## Calculated distance to the site's neighbours and change in volume per atom for point defects in crystals that contain indium

We calculated distance to the site's neighbours and change in volume per atom for 13 point defects in crystals that contain indium. The method was MACE-MPA-0 and the program was MACE. The results are collected in the table below.

<table>
<tr><th>crystal</th><th>crystal structure</th><th>defect</th><th>mean distance to neighbours (Å)</th><th>change in volume (%)</th></tr>
<tr><td>InS</td><td>Pnnm</td><td>Sb-doped, cell of 32 atoms</td><td>2.68</td><td>1.15</td></tr>
<tr><td>In3TlBi3Sb</td><td>Amm2</td><td>16.7% Zn</td><td>2.94</td><td>−1.87</td></tr>
<tr><td>InAs</td><td>zinc blende</td><td>12.5% Mg</td><td>2.63</td><td>−0.65</td></tr>
<tr><td>AlInAs2</td><td>Ima2</td><td>Ga-doped, cell of 32 atoms</td><td>2.52</td><td>0.24</td></tr>
<tr><td>GaInSb2</td><td>P-4m2</td><td>25% Cd</td><td>2.82</td><td>2.36</td></tr>
<tr><td>GaIn2N3</td><td>P6_3mc</td><td>5.56% C</td><td>2.09</td><td>0.62</td></tr>
<tr><td>AlGa2InP4</td><td>P-4m2</td><td>O-doped, cell of 32 atoms</td><td>2.37</td><td>−1.45</td></tr>
<tr><td>In4Sb3N</td><td>P-4m2</td><td>6.25% Cd</td><td>2.45</td><td>0.00</td></tr>
<tr><td>In2AsP</td><td>P-4m2</td><td>25% Pb</td><td>2.78</td><td>4.84</td></tr>
<tr><td>Al2In2Sb3P</td><td>Pmm2</td><td>12.5% Sn</td><td>2.83</td><td>0.05</td></tr>
<tr><td>In2O3</td><td>R-3c</td><td>P-doped, cell of 30 atoms</td><td>2.45</td><td>3.39</td></tr>
<tr><td>InP3</td><td>R-3m</td><td>16.7% As</td><td>2.35</td><td>3.11</td></tr>
<tr><td>InGaZnO4</td><td>R3m</td><td>Sc-doped, cell of 28 atoms</td><td>2.17</td><td>−0.93</td></tr>
</table>

Put the distance to the site's neighbours column next to the change in volume per atom column and no pattern appears. In this set there is no clear link between them. The distance to the site's neighbours alone does not fix the change in volume per atom. O-doped AlGa2InP4 and InP3 with 16.7% As have a similar distance to the site's neighbours, 2.37 Å and 2.35 Å, and still a clearly different change in volume per atom, −1.45 % and 3.11 %. The distance to the site's neighbours is largest for In3TlBi3Sb with 16.7% Zn (2.94 Å) and smallest for GaIn2N3 with 5.56% C (2.09 Å).